Crystals that contain silicon and their calculated formation energy, mean nearest-neighbour distance and density

Below are the formation energy, mean nearest-neighbour distance and density of 18 crystals that contain silicon. They were calculated with PBEsol. The program was VASP 6.6.1. Unlike the other columns, the mean atomic mass does not come from the calculations. It is read off the formula.

```
crystal       structure  formation energy (eV/atom)  mean nearest-neighbour distance (Å)  density (g/cm³)  mean atomic mass (u)
Pt2Si              Pnma                     −0.6622                                 2.36           16.006                139.41
PdPt3Si2           Amm2                     −0.7244                                 2.43           14.494                124.64
Ta5AlSiC3           R3m                     −0.6022                                 2.29           12.492                 99.59
Ta2W2Si3Ge         Pmm2                     −0.1746                                 2.56           12.058                110.81
Ag2Au3Pd2Si3       P2/m                     −0.1347                                 2.54           11.149                110.37
Ru4SiGe3             R3                     −0.4004                                 2.42            9.780                 81.28
Ru2SiGe           P-3m1                     −0.4941                                 2.51            9.722                 75.71
Co5PdSiGe2         Amm2                     −0.2715                                 2.29            8.896                 63.83
W2SiGeO8           Cmm2                     −1.9935                                 1.85            8.404                 49.70
Si3Pb3N8             C2                      0.0071                                 1.82            7.494                 58.42
Si5Sn3Pb6           R3m                      0.3561                                 2.65            6.584                124.27
ZrSiC2               Pm                     −0.2630                                 1.99            5.048                 35.83
Si3Ge2SnC2           Cm                      0.2874                                 2.07            4.859                 46.53
TaSi5Ge6           Pmm2                      0.2705                                 2.41            4.781                 63.10
TiSi2              Fddd                     −0.6695                                 2.52            4.174                 34.68
Si8Ge3C              Pm                      0.3788                                 2.23            3.518                 37.88
Si2CN4           P2_1/m                     −0.5762                                 1.58            3.269                 17.74
SiO2              I-4m2                     −2.8585                                 1.62            1.572                 20.03
```

No crystal in the table has a formation energy above that of Si8Ge3C, which is 0.3788 eV/atom. None has a formation energy below that of SiO2, which is −2.8585 eV/atom. Sorting these crystals by mean nearest-neighbour distance gives no clear pattern in the formation energy. The mean nearest-neighbour distance is almost equal for W2SiGeO8 (1.85 Å) and Si3Pb3N8 (1.82 Å). The formation energy is not. It is −1.9935 eV/atom for W2SiGeO8 and 0.0071 eV/atom for Si3Pb3N8.